**Calculated volume per atom, transverse speed of sound, bulk modulus and Poisson's ratio for crystals of space group Cmcm**

This table contains calculated values of volume per atom, transverse speed of sound, bulk modulus and Poisson's ratio for 13 crystals of space group Cmcm. The calculations used PET-OMat-S and were carried out in UPET.

```
crystal,volume per atom (Å³),transverse speed of sound (km/s),bulk modulus (GPa),Poisson's ratio
Ni2AuSn,14.9,1.6,144,0.39
ThAl,26.8,1.8,69,0.33
K2NiAs2,27.2,1.9,20,0.25
ThGa,25.9,1.9,76,0.30
Na2NiAs2,21.2,2.0,31,0.28
FePd6Pt,15.0,2.1,131,0.32
Pt3Si2,15.2,2.3,203,0.34
Li2NiAs2,16.7,2.5,49,0.27
NiHS2,14.3,2.7,75,0.35
Fe2CoNi,11.4,2.7,179,0.35
AlCoRu,13.0,2.8,182,0.35
Mo3B,13.2,3.4,264,0.32
Si3Ge,21.1,4.3,80,0.21
```

A larger volume per atom is mostly accompanied by a lower bulk modulus. The tendency does not hold for ThGa compared with Li2NiAs2. Although the volume per atom of ThGa is larger (25.9 Å³ against 16.7 Å³), its bulk modulus, 76 GPa, is higher than the 49 GPa of Li2NiAs2. The comparison of Pt3Si2 with NiHS2 gives a further deviation. Although the volume per atom of Pt3Si2 is larger (15.2 Å³ against 14.3 Å³), the bulk modulus of Pt3Si2 is higher (203 GPa against 75 GPa). For the subset of 3 crystals that contain arsenic, the average bulk modulus is 33 GPa. The complementary subset averages 140 GPa. In the series Li2NiAs2 49 GPa, Na2NiAs2 31 GPa, K2NiAs2 20 GPa, one element is replaced by the next one down its group at each step, and the bulk modulus falls at every step.